## Surface energy, density of states near the Fermi level and work function across films with (11-20) faces

We calculate the surface energy, density of states near the Fermi level and work function of 14 films with (11-20) faces with PBE, using VASP, and collect the results below.

| crystal | crystal structure | film | surface energy (J/m²) | DOS within 0.2 eV of the Fermi level (states/eV per atom) | work function (eV) |
|---|---|---|---|---|---|
| NiPt(11-20) | R-3m | 9.5 Å | 1.98 | 1.60 | 4.85 |
| NaCuAs(11-20) | P6_3/mmc | 4.1 Å | 0.64 | 0.92 | 4.57 |
| PtTe(11-20) | R-3m | 4.0 Å | 0.75 | 0.70 | 4.50 |
| TaNbAsP(11-20) | P3m1 | 5.1 Å | 1.94 | 0.60 | 4.46 |
| SrAu2(11-20) | P6/mmm | 4.8 Å | 0.70 | 0.27 | 4.40 |
| YAuGe(11-20) | P6_3mc | 6.7 Å | 1.23 | 0.63 | 4.18 |
| NaCu4Sb2(11-20) | R-3m | 10.7 Å | 0.59 | 0.40 | 4.17 |
| LiYGa4(11-20) | P-6m2 | 4.4 Å | 0.91 | 0.70 | 4.04 |
| Mo2C(11-20) | P-3m1 | 7.7 Å | 3.00 | 0.76 | 4.02 |
| TaFeN2(11-20) | P-6m2 | 5.9 Å | 1.33 | 0.71 | 3.85 |
| ZrTiInN(11-20) | P-6m2 | 8.0 Å | 1.58 | 0.61 | 3.38 |
| ZrMoN2(11-20) | P-6m2 | 7.3 Å | 1.28 | 0.44 | 2.82 |
| Ba2ScAsC(11-20) | P-6m2 | 6.3 Å | 0.29 | 0.71 | 2.78 |
| BaNa9(11-20) | P-6m2 | 3.9 Å | 0.20 | 0.63 | 2.72 |

- NiPt(11-20) has the largest work function in the table, at 4.85 eV, and BaNa9(11-20) the smallest, at 2.72 eV.
- In this set the surface energy does not follow the work function in any clear way.
- For the 3 crystals that contain nitrogen, the work function averages 3.35 eV. The rest average 4.06 eV.